**Calculated formation energy and band gap of crystals of space group R-3**

This exercise uses calculated data for 10 crystals of space group R-3. The table gives formation energy and band gap, obtained with PBEsol in GPAW 26.7.0. Note on the mass column: it comes from the formula alone, not from the calculations.

| crystal | formation energy (eV/atom) | mean atomic mass (u) | band gap (eV) |
|---|---|---|---|
| Pd3PtAs8 | −0.3989 | 92.8 | 0.000 |
| AlAgGe2O6 | −1.7415 | 37.6 | 1.871 |
| NiMo6S8 | −0.6942 | 59.4 | 0.000 |
| NiMo6Te8 | −0.1656 | 110.3 | 0.000 |
| AlIn3O6 | −1.9342 | 46.7 | 1.686 |
| Ti2SnPbO6 | −2.1709 | 51.8 | 1.821 |
| NiMo6Se8 | −0.4515 | 84.4 | 0.000 |
| Li2NbBiS6 | −0.6014 | 50.8 | 0.000 |
| BaSbO3 | −2.0990 | 61.4 | 0.596 |
| ZnSiO3 | −2.2158 | 28.3 | 3.854 |

A tendency appears when we sort by the band gap. As the band gap becomes larger, the formation energy mostly becomes lower. AlAgGe2O6 and BaSbO3 run against this tendency. Although AlAgGe2O6 has the larger band gap (1.871 eV, compared with 0.596 eV for BaSbO3), its formation energy of −1.7415 eV/atom is higher than the −2.0990 eV/atom of BaSbO3. The mean band gap depends on the group. It is 1.966 eV for the 5 crystals that contain oxygen. It is 0.000 eV for those that do not. Not every crystal in this list may be possible to make. Calculations of this kind do not answer that question. Some exist only on paper.